### Table of band gap and mean nearest-neighbour distance for single layers that contain sulfur

Listed here are 8 single layers that contain sulfur and their band gap and mean nearest-neighbour distance, each value calculated by GPAW 26.7.0 with r2SCAN.

| crystal | band gap (eV) | mean nearest-neighbour distance (Å) |
|---|---|---|
| VMoS4 | 0.000 | 2.3657 |
| TaW2S6 | 0.000 | 2.4190 |
| NbWS4 | 0.000 | 2.4220 |
| NbMoS4 | 0.000 | 2.4255 |
| Ga6TeSe3S2 | 2.598 | 2.4292 |
| TaMoS4 | 0.000 | 2.4296 |
| Zr3PtSeS7 | 0.980 | 2.4836 |
| Ga4Te3S | 1.565 | 2.4999 |

The mean nearest-neighbour distance of Ga4Te3S, 2.4999 Å, is the largest in the table. That of VMoS4, 2.3657 Å, is the smallest. On the whole, band gap follows mean nearest-neighbour distance: the larger the mean nearest-neighbour distance, the larger the band gap, with exceptions. Zr3PtSeS7 and Ga6TeSe3S2 go against this: Zr3PtSeS7 has the larger mean nearest-neighbour distance (2.4836 Å against 2.4292 Å) but the smaller band gap (0.980 eV against 2.598 eV). NbMoS4 and Ga6TeSe3S2 differ little in mean nearest-neighbour distance, 2.4255 Å against 2.4292 Å, yet clearly in band gap, 0.000 eV against 2.598 eV.